Films that contain manganese, calculated density of states near the Fermi level, work function and maximum atomic spin moment

For 14 films that contain manganese, density of states near the Fermi level, work function and maximum atomic spin moment were calculated with PBE using GPAW and are tabulated below. All calculations used structures relaxed earlier with PBEsol.

| crystal | crystal structure | film | DOS within 0.2 eV of the Fermi level (states/eV per atom) | work function (eV) | max. spin moment of an atom (μB) |
|---|---|---|---|---|---|
| MnAu2(001) | I4/mmm | 12.9 Å | 0.48 | 4.62 | 3.8 |
| MnAs(100) | Pnma | 10.8 Å | 0.54 | 4.76 | 3.1 |
| MnSi(001) | P2_13 | 8.9 Å | 0.54 | 4.27 | 2.7 |
| MnS(001) | rock salt | 14.9 Å | 0.56 | 4.02 | 3.9 |
| MnAl2FeSn2(001) | P-4m2 | 12.0 Å | 0.60 | 4.38 | 2.3 |
| MnAlGe(100) | P4/nmm | 7.7 Å | 0.63 | 4.56 | 2.6 |
| MnCuAs(100) | P4/nmm | 3.5 Å | 0.68 | 4.13 | 3.0 |
| MnGaFeBi(100) | Pmn2_1 | 6.2 Å | 0.70 | 4.17 | 3.2 |
| Mn2As(100) | – | 7 Å, Mn at the surface | 0.71 | 4.07 | 2.9 |
| MnAlGaCo(110) | – | 8 Å, Ga at the surface | 0.78 | 4.72 | 3.0 |
| MnCo2Ge(110) | Heusler | 6.0 Å | 0.87 | 4.63 | 3.3 |
| MnRh(110) | – | 8 Å, Mn at the surface | 1.02 | 4.57 | 3.6 |
| MnW(010) | Cmm2 | 4.2 Å | 1.28 | 4.72 | 2.4 |
| Mn3Sn(0001) | P6_3/mmc | 4.2 Å | 1.33 | 4.39 | 2.6 |

The largest work function belongs to MnAs(100), at 4.76 eV. The smallest work function belongs to MnS(001), at 4.02 eV. Here the work function says little about the density of states near the Fermi level.